Calculated values of density of states near the Fermi level and degree of spin polarisation near the Fermi level are given below for 10 crystals of three elements. All calculations used PBEsol and were run in Quantum ESPRESSO.

```
crystal	structure	DOS within 0.2 eV of the Fermi level (states/eV per atom)	degree of spin polarisation (%)
MnW2B2	P4/mbm	0.481	9.7
VWSe4	Cmmm	0.791	10.3
CoRu3Mo3	R3m	1.147	12.5
VMnSb2	P-3m1	0.884	29.5
Co2AgIr	Pmmm	1.345	43.6
Nb2Co3Pt3	P-4m2	0.545	44.4
Y2NiO4	I4/mmm	0.239	61.5
CoNi6Pt	R-3m	1.578	69.5
CoCuPt	half-Heusler	1.156	73.2
MoTeO4	Cmmm	0.276	90.8
```

Comparing degree of spin polarisation near the Fermi level with density of states near the Fermi level across the table shows no obvious pattern. The 3 crystals that contain platinum have a mean degree of spin polarisation near the Fermi level of 62.4 %, against 36.8 % for the remainder.